Elastic constant C33 and band gap for crystals that contain oxygen

For 10 crystals that contain oxygen we ran PBE+U calculations in the unnamed plane-wave code. The table shows the resulting elastic constant C33 and band gap.

| crystal | structure | C33 (GPa) | band gap (eV) |
|---|---|---|---|
| La2SnPbO6 | R-3 | 114.67 | 2.58 |
| La2ZrPbO6 | R-3 | 116.53 | 2.61 |
| La2HfPbO6 | R-3 | 119.42 | 2.58 |
| SrCeO3 | P3m1 | 122.06 | 2.18 |
| La2TiPbO6 | R-3 | 135.87 | 2.31 |
| Ba2TiPbO6 | P4/mmm | 228.29 | 0.53 |
| Sr2ZrNbO6 | P4/mmm | 320.07 | 0.00 |
| GaInCu2O4 | P-3m1 | 354.31 | 0.83 |
| ScGaCu2O4 | P-3m1 | 380.14 | 1.50 |
| Li2ZrWO6 | P4/m | 434.78 | 2.18 |

If you compare pairs of crystals, the one with the larger band gap mostly has the lower elastic constant C33. Compare Li2ZrWO6 with Ba2TiPbO6: Li2ZrWO6 has a larger band gap (2.18 eV versus 0.53 eV), and still its elastic constant C33 of 434.78 GPa is higher than the 228.29 GPa of Ba2TiPbO6. Replacing one element by the next heavier member of its group gives no steady trend in elastic constant C33: La2TiPbO6 135.87 GPa, La2ZrPbO6 116.53 GPa, La2HfPbO6 119.42 GPa. The 4 crystals that contain lanthanum have a mean elastic constant C33 of 121.62 GPa. For the others the mean is 306.61 GPa.